The table lists the mean nearest-neighbour distance and work function of 8 films that contain lithium. All values were calculated with PBE in Quantum ESPRESSO.

| crystal | crystal structure | film | mean nearest-neighbour distance (Å) | work function (eV) |
|---|---|---|---|---|
| LiMg2(0001) | P6_3/mmc | 15.1 Å | 3.0931 | 3.84 |
| LiSn(110) | P2/m | 5.4 Å | 2.9051 | 3.71 |
| LiSc2Ga2(100) | P4/mbm | 13.7 Å | 2.7237 | 3.48 |
| LiAl(110) | – | 11 Å, Li at the surface | 2.7223 | 4.04 |
| Li3Al5Ag2(110) | – | 11 Å, Ag at the surface | 2.7168 | 4.48 |
| Li2AgBi(0001) | – | 8 Å, Ag at the surface | 2.6730 | 3.32 |
| BaLi4N2(110) | I4_1/amd | 6.8 Å | 2.0149 | 2.72 |
| LiCoO2(11-20) | R-3m | 5.7 Å | 1.8849 | 4.40 |

Knowing the work function of a crystal here says little about its mean nearest-neighbour distance. The mean nearest-neighbour distance ranges from 1.8849 Å for LiCoO2(11-20) to 3.0931 Å for LiMg2(0001).